Maximum gap near the Fermi level and outward shift of the neighbours of point defects in crystals that contain antimony

VASP 6.6.1 calculations at the PBE+D3(BJ) level supplied the maximum gap near the Fermi level and outward shift of the neighbours of the 8 point defects in crystals that contain antimony collected here.

| crystal | crystal structure | defect | max. gap near the Fermi level (eV) | mean outward shift of neighbours (Å) |
|---|---|---|---|---|
| Sb2S3 | C2/m | Sb vacancy (5-fold site), cell of 29 atoms | 0.899 | 0.07 |
| ScSb3Te4Se2 | R3m | Te-on-Sb antisite (site 2 of 3), cell of 30 atoms | 0.335 | 0.01 |
| Sb2TeSe2 | R3m | Sb-on-Se antisite (3-fold site), cell of 35 atoms | 0.223 | -0.04 |
| SbSI | Pnma | Sb-on-I antisite, cell of 24 atoms | 0.353 | -0.09 |
| Sb2Te3 | R-3m | Sb vacancy, −1% biaxial strain in the (0001) plane, cell of 34 atoms | 0.232 | -0.10 |
| Sb6Te8S | C2/m | Sb vacancy (next to 6 Te), cell of 29 atoms | 0.272 | -0.12 |
| SbSeI | Pnma | I vacancy, cell of 23 atoms | 0.827 | -0.14 |
| BiSbSe3 | R3m | Se vacancy (next to 3 Bi), cell of 34 atoms | 0.308 | -0.15 |

The Sb-on-Se antisite in Sb2TeSe2 has the smallest maximum gap near the Fermi level in the set, 0.223 eV, while that of the Sb vacancy in Sb2S3 is the largest, at 0.899 eV. Set against each other, the maximum gaps near the Fermi level and outward shifts of the neighbours of these crystals scatter without a clear pattern.